**Calculated defect formation energy and density of states near the Fermi level for point defects in crystals that contain carbon**

The values of defect formation energy and density of states near the Fermi level shown here for 11 point defects in crystals that contain carbon come from PBEsol calculations carried out in GPAW.

| crystal | crystal structure | defect | defect formation energy (eV) | DOS within 0.4 eV of the Fermi level (states/eV per atom) |
|---|---|---|---|---|
| TaC | P6_3mc | Ta vacancy (site 2 of 3), cell of 35 atoms | 4.7 | 0.4 |
| TaMoCN | P-6m2 | Mo-on-Ta antisite (next to 6 N), cell of 32 atoms | 0.8 | 0.4 |
| Nb2CO | R-3m | O vacancy, cell of 27 atoms | 3.0 | 0.4 |
| TaNbC | P3m1 | Ta-on-Nb antisite, cell of 27 atoms | -0.1 | 0.4 |
| TaNbCN | Amm2 | Nb vacancy (site 1 of 3), cell of 23 atoms | 1.6 | 0.3 |
| Hf3MoC4 | R-3m | Mo-on-Hf antisite (site 1 of 2), cell of 32 atoms | 2.1 | 0.3 |
| HfTa2C3 | P-3m1 | Ta vacancy (site 2 of 3), cell of 47 atoms | 5.0 | 0.3 |
| Hf5CN4 | R-3m | H interstitial, cell of 31 atoms | 1.5 | 0.3 |
| Zr5CN4 | R-3m | Zr vacancy (site 1 of 3), cell of 29 atoms | 4.0 | 0.2 |
| HfTaC2 | P4/mmm | Hf-on-Ta antisite, cell of 32 atoms | -0.7 | 0.2 |
| Si7C | Cm | C-on-Si antisite (site 3 of 7), cell of 32 atoms | 2.5 | 0.1 |

There is no clear trend linking the defect formation energy to the density of states near the Fermi level in this set. Of all the entries, the Ta vacancy in HfTa2C3 comes out with the highest defect formation energy (5.0 eV) and the Hf-on-Ta antisite in HfTaC2 with the lowest defect formation energy (-0.7 eV).